For 10 films with (11-20) faces, the electron affinity, band gap and ionisation energy were calculated with LDA using VASP, and the results are collected in the table below.

| crystal | crystal structure | film | electron affinity (eV) | band gap (eV) | ionisation energy (eV) |
|---|---|---|---|---|---|
| AlGa2P3(11-20) | P3m1 | 5.7 Å | 5.4 | 0.30 | 5.7 |
| GaInBiAs(11-20) | P3m1 | 8.7 Å | 4.1 | 0.69 | 4.8 |
| ScAlO3(11-20) | R3c | 7.5 Å | 3.1 | 3.72 | 6.9 |
| GaSb(11-20) | wurtzite | 6.4 Å | 4.7 | 0.39 | 5.1 |
| ZnTe(11-20) | wurtzite | 4.2 Å | 3.1 | 2.64 | 5.8 |
| HfSiC2(11-20) | P3m1 | 8.3 Å | 2.9 | 1.22 | 4.1 |
| Al2InBSb4(11-20) | R3m | 10.5 Å | 4.4 | 0.30 | 4.7 |
| GeSn(11-20) | R-3m | 8.5 Å, H-capped | 4.1 | 0.49 | 4.6 |
| ZnCdTeSe(11-20) | R3m | 12.7 Å | 4.3 | 1.02 | 5.3 |
| Ba2PCl(11-20) | R-3m | 9.1 Å | 2.2 | 1.01 | 3.2 |

There is a general tendency for the electron affinity to fall as the band gap rises: a larger band gap mostly goes with a smaller electron affinity. The trend does not hold everywhere. Compare ScAlO3(11-20) and Ba2PCl(11-20), with a band gap of 3.72 eV and 1.01 eV respectively. Although ScAlO3(11-20) has the larger band gap, its electron affinity of 3.1 eV is larger than the 2.2 eV found for Ba2PCl(11-20). A similar band gap does not imply a similar electron affinity. For ZnCdTeSe(11-20) and Ba2PCl(11-20) the band gaps are 1.02 eV and 1.01 eV, whereas the electron affinities are 4.3 eV and 2.2 eV.